This table summarizes calculated values of degree of spin polarisation near the Fermi level, density, net spin moment per atom and volume per atom for 7 crystals that contain lanthanum. Each value comes from PBEsol, as implemented in VASP.

<table>
<tr><th>crystal</th><th>structure</th><th>degree of spin polarisation (%)</th><th>density (g/cm³)</th><th>net moment per atom (μB)</th><th>volume per atom (Å³)</th></tr>
<tr><td>LaCoNiGe2</td><td>I-4m2</td><td>10.7</td><td>7.94</td><td>0.251</td><td>16.80</td></tr>
<tr><td>LaRu2SbO6</td><td>R32</td><td>54.9</td><td>7.85</td><td>0.194</td><td>11.82</td></tr>
<tr><td>LaSm</td><td>P4/mmm</td><td>71.2</td><td>7.25</td><td>3.205</td><td>33.14</td></tr>
<tr><td>La2VCoS6</td><td>P4/mmm</td><td>78.2</td><td>5.23</td><td>0.156</td><td>18.42</td></tr>
<tr><td>LaY2TiO6</td><td>P3m1</td><td>99.5</td><td>5.91</td><td>0.100</td><td>12.94</td></tr>
<tr><td>LaTiAl2O6</td><td>P4/mmm</td><td>99.8</td><td>5.59</td><td>0.100</td><td>9.99</td></tr>
<tr><td>NaLaTaFeO6</td><td>F-43m</td><td>100.0</td><td>7.26</td><td>0.100</td><td>11.31</td></tr>
</table>

- In most cases, a crystal with a larger net spin moment per atom than another has a lower degree of spin polarisation near the Fermi level.
- Among the departures from this tendency is LaSm. Its net spin moment per atom of 3.205 μB exceeds the 0.251 μB of LaCoNiGe2, whereas its degree of spin polarisation near the Fermi level (71.2 %) is higher than the 10.7 % found for LaCoNiGe2.
- The mean net spin moment per atom is 0.123 μB among the 4 crystals that contain oxygen and 1.204 μB among the remaining ones.